Listed below are the minimum optical phonon frequency, maximum zone-centre phonon frequency without LO shift and density of 7 crystals of space group I-42d, as calculated with LDA in CP2K 2026.2.

```
crystal  min. optical phonon at Γ (cm⁻¹)  max. phonon at Γ, no LO shift (cm⁻¹)  density (g/cm³)
ZnGeP2                               100                                   393              4.3
ZnPbP2                                65                                   351              6.2
ZnGeAs2                               67                                   277              5.5
GaCuSe2                               68                                   252              5.7
ZnSnAs2                               61                                   252              5.7
ZnGeSb2                               52                                   229              5.8
In2BiAs                               32                                   215              6.7
```

The density is highest for In2BiAs (6.7 g/cm³) and lowest for ZnGeP2 (4.3 g/cm³). Crystals with a higher minimum optical phonon frequency tend to have a lower density. The tendency does not hold for ZnPbP2 and ZnSnAs2. With a minimum optical phonon frequency of 65 cm⁻¹, ZnPbP2 exceeds ZnSnAs2 (61 cm⁻¹), but its density, 6.2 g/cm³, is higher than that of ZnSnAs2, 5.7 g/cm³. Averaged over the 3 crystals that contain germanium, the density is 5.2 g/cm³. For the other crystals, the average is 6.1 g/cm³.